Computed mean nearest-neighbour distance and band gap of crystals of space group Pmc2_1

The following table gives the mean nearest-neighbour distance and band gap of 9 crystals of space group Pmc2_1. The values are results of rev-vdW-DF2 calculations carried out in CP2K. The mean atomic mass is not a calculated result. It follows directly from the chemical formula.

```
crystal      mean atomic mass (u)  mean nearest-neighbour distance (Å)  band gap (eV)
VPt2Si3                      87.6                                 2.44          0.000
Pt2MoSi3                     95.1                                 2.45          0.000
NbPt2Si3                     94.6                                 2.47          0.000
GeSnTe2                     111.6                                 2.87          0.227
Li2TaNbS6                    48.0                                 2.41          0.463
Ge2TeSe                      88.0                                 2.66          0.499
GeSnSe2                      87.3                                 2.66          0.642
Sn2SeS                       87.1                                 2.73          0.775
Cs2Sn2Br5Cl                  93.8                                 3.07          2.466
```

Cs2Sn2Br5Cl shows the largest mean nearest-neighbour distance in the table (3.07 Å), Li2TaNbS6 the smallest (2.41 Å). Sorting the table by mean nearest-neighbour distance shows the band gap increasing for the most part. NbPt2Si3 and Li2TaNbS6 do not fit the pattern. With 2.47 Å, NbPt2Si3 has a larger mean nearest-neighbour distance than Li2TaNbS6 with 2.41 Å, yet the band gap of NbPt2Si3 (0.000 eV) is smaller than that of Li2TaNbS6 (0.463 eV).